The table lists 18 crystals of two elements with their density and minimum optical phonon frequency. We calculate all values with EAM in LAMMPS.

```
crystal	structure	density (g/cm³)	min. optical phonon at Γ (cm⁻¹)
Ta5Mo3	P4/mmm	14.53	58.8
Fe2Ni3	C2/m	9.00	209.0
TiAg	P4/nmm	7.30	84.4
CoW7	Cmmm	17.94	108.3
Ta7W	P2/m	17.03	59.0
Ta2Ni	antifluorite	13.97	132.8
Fe3Co2	I4/mmm	8.29	169.5
W3Mo4	R3m	14.01	140.6
NiCu3	Fm-3m	8.35	177.8
AlCu3	P4/mmm	7.54	166.1
FeNi7	Cmmm	8.82	124.6
CuAg3	I4/mmm	10.03	113.0
Au7Pd	Cmmm	18.47	49.8
Co3Pt2	C2/m	15.11	100.6
Ta5Mo3	R32	14.27	80.2
Au8Pt	I4/mmm	19.49	62.4
Al2Cu	P-3m1	4.72	138.8
CuAg	Pmmn	9.53	77.0
```

Al2Cu shows the lowest density, 4.72 g/cm³. Au8Pt shows the highest, 19.49 g/cm³. The table shows a trend. The minimum optical phonon frequency is usually lower in crystals whose density is higher. An exception is W3Mo4 against TiAg. Its density is higher (14.01 g/cm³ against 7.30 g/cm³), yet its minimum optical phonon frequency is higher (140.6 cm⁻¹ against 84.4 cm⁻¹). The 5 crystals that contain copper have a mean density of 8.03 g/cm³. The others have a mean of 13.71 g/cm³.